Volume per atom and Debye temperature of crystals that contain hafnium

Here are 10 crystals that contain hafnium, with their volume per atom and Debye temperature as calculated with PBEsol using the unnamed plane-wave code.

```
crystal    structure  volume per atom (Å³)  elastic Debye temperature (K)
Hf2SnO6           C2                23.207                          148.8
HfWO5         Pmc2_1                17.097                          189.1
HfRuWC         P-6m2                13.558                          401.5
HfMoN           P3m1                13.452                          457.0
HfNbB2          R-3m                12.774                          513.7
ZrHfGe2O8      I-4m2                11.666                          540.1
ZrHfCN          P3m1                12.072                          561.5
ZrHf2NbN4       Cmmm                11.263                          571.9
HfTa2C3       I4/mmm                11.310                          584.0
HfTi2MoN4       Pmm2                 9.931                          660.2
```

By and large, the larger the volume per atom, the lower the Debye temperature. Not every pair fits. With a volume per atom of 12.072 Å³, ZrHfCN is ahead of ZrHfGe2O8 at 11.666 Å³, but its Debye temperature of 561.5 K is higher than the 540.1 K of ZrHfGe2O8. Looking at Debye temperature alone, HfTi2MoN4 leads with 660.2 K, and Hf2SnO6 trails with 148.8 K. The 3 crystals that contain oxygen have a mean Debye temperature of 292.7 K, the others one of 535.7 K. Whether all of these crystals can be made is a question such calculations do not answer, and a few exist only on paper.